## Calculated volume per atom and band gap for crystals of three elements

The table listed the volume per atom and band gap of 11 crystals of three elements, calculated with rSCAN in GPAW. Mean atomic masses were taken from the composition given by each formula and were not part of the calculated results.

| crystal | structure | mean atomic mass (u) | volume per atom (Å³) | band gap (eV) |
|---|---|---|---|---|
| YTlTe2 | I4/mcm | 137.1 | 36.02 | 1.4 |
| ScAgSn | half-Heusler | 90.5 | 22.66 | 0.0 |
| CoPdGe2 | Pmn2_1 | 77.7 | 14.43 | 0.0 |
| NbCu3Se4 | P-43m | 74.9 | 22.74 | 1.5 |
| TiFe2Sn | Heusler | 69.6 | 13.45 | 0.4 |
| LiZnSb | half-Heusler | 64.7 | 21.29 | 1.2 |
| ZnCdO2 | P3m1 | 52.4 | 13.84 | 0.4 |
| VFeP | half-Heusler | 45.9 | 12.49 | 0.6 |
| LiZnN | half-Heusler | 28.8 | 9.62 | 1.1 |
| CaTiO3 | cubic perovskite | 27.2 | 11.44 | 2.3 |
| Li2CN2 | I4/mmm | 10.8 | 11.73 | 4.0 |

Crystals with a larger volume per atom tended to have a higher mean atomic mass as well. An exception was Li2CN2: its volume per atom of 11.73 Å³ was larger than the 9.62 Å³ of LiZnN, yet its mean atomic mass, 10.8 u, was lower than that of LiZnN, 28.8 u. The volume per atom ranged from 9.62 Å³ for LiZnN to 36.02 Å³ for YTlTe2.